### Band gaps of crystals of space group R3m

Calculated with HSE06@PBE in GPAW: band gaps of 12 crystals of space group R3m. Structures come from an earlier relaxation with PBE+D3(BJ). No calculation went into the mean atomic mass. It is taken from the formula.

| crystal | mean atomic mass (u) | band gap (eV) |
|---|---|---|
| ZnSiN2 | 30 | 2.2 |
| AlInO3 | 38 | 2.0 |
| SiPbN2 | 66 | 1.8 |
| YInSe2S | 79 | 2.0 |
| LuAgPF | 83 | 1.2 |
| SiPbAsP | 85 | 0.9 |
| GePbAsP | 96 | 0.8 |
| GaTe | 99 | 0.5 |
| InSbTe2S | 105 | 0.5 |
| AgBiTeSe | 131 | 0.6 |
| CdPbTeSe | 132 | 1.3 |
| AuBiAsI | 152 | 0.5 |

As a rule, where the band gap is larger, the mean atomic mass is lower. The tendency does not always hold. For CdPbTeSe, the band gap is larger than for GePbAsP (1.3 eV against 0.8 eV), and still its mean atomic mass is higher (132 u against 96 u). Of the crystals listed, 4 contain tellurium. For them the band gap averages 0.7 eV. The remaining crystals average 1.4 eV. Calculations of this kind do not show whether all these crystals can be made. Some exist only on paper.